## Sulfur-doped crystals that contain fluorine: maximum atomic spin moment and substitution energy

Take 10 sulfur-doped crystals that contain fluorine. Their maximum atomic spin moment and substitution energy, as listed below, were obtained from PBEsol calculations in Quantum ESPRESSO 7.5.

| crystal | crystal structure | defect | max. spin moment of an atom (μB) | substitution energy (eV) |
|---|---|---|---|---|
| Mg3Br4F2 | I4/mmm | S-doped, cell of 36 atoms | 0.507 | 2.277 |
| PbBrF | P4/nmm | S-doped, cell of 24 atoms | 0.610 | 2.522 |
| LiF | wurtzite | S-doped, cell of 36 atoms | 0.508 | 6.540 |
| Cs2IF | P4/mbm | S-doped, cell of 32 atoms | 0.767 | 2.589 |
| Ba2HF3 | R3m | S-doped, cell of 24 atoms | 0.325 | 5.806 |
| SrF2 | fluorite | S-doped, cell of 24 atoms | 0.607 | 7.152 |
| PbF2 | R-3m | S-doped, −3% biaxial strain in the (111) plane, cell of 24 atoms | 0.407 | 5.412 |
| CaF2 | fluorite | S-doped, cell of 24 atoms | 0.546 | 7.484 |
| Al2GaF9 | Cmmm | S-doped, cell of 24 atoms | 0.493 | 6.868 |
| SrSnF4 | R-3m | S-doped, cell of 24 atoms | 0.266 | 4.683 |

In the table, S-doped Cs2IF has the largest maximum atomic spin moment. That value is 0.767 μB. At the other end sits S-doped SrSnF4, with 0.266 μB. Does the substitution energy follow the maximum atomic spin moment? In this table, not in any clear way. Compare S-doped Mg3Br4F2 and S-doped LiF. Their maximum atomic spin moment is nearly the same, 0.507 μB and 0.508 μB. Their substitution energy is clearly different, 2.277 eV and 6.540 eV. The defects carry no charge. Their energies are given for exchange of atoms with the pure elements.